For 8 crystals of space group I-42m, we calculated the formation energy, lattice parameter a and density of states near the Fermi level. The calculations used PBEsol and were carried out in GPAW 26.7.0.

| crystal | formation energy (eV/atom) | a (Å) | DOS within 0.2 eV of the Fermi level (states/eV per atom) |
|---|---|---|---|
| KYNb2O6 | -2.74 | 5.536 | 0.4 |
| SrCaRu2O6 | -1.86 | 5.420 | 0.6 |
| Cu2GeO4 | -0.92 | 5.248 | 0.4 |
| MnCu2SnS4 | -0.41 | 5.428 | 0.2 |
| ZnCu2PbS4 | -0.39 | 5.473 | 0.3 |
| ZnCu2PbSe4 | -0.30 | 5.751 | 0.3 |
| MnAu2SnS4 | -0.18 | 5.617 | 0.2 |
| Tl2NiPbTe4 | -0.08 | 8.294 | 0.7 |

For this set of crystals, the density of states near the Fermi level does not track the formation energy. The 3 crystals that contain sulfur have a mean density of states near the Fermi level of 0.2 states/eV per atom. The others average 0.5 states/eV per atom.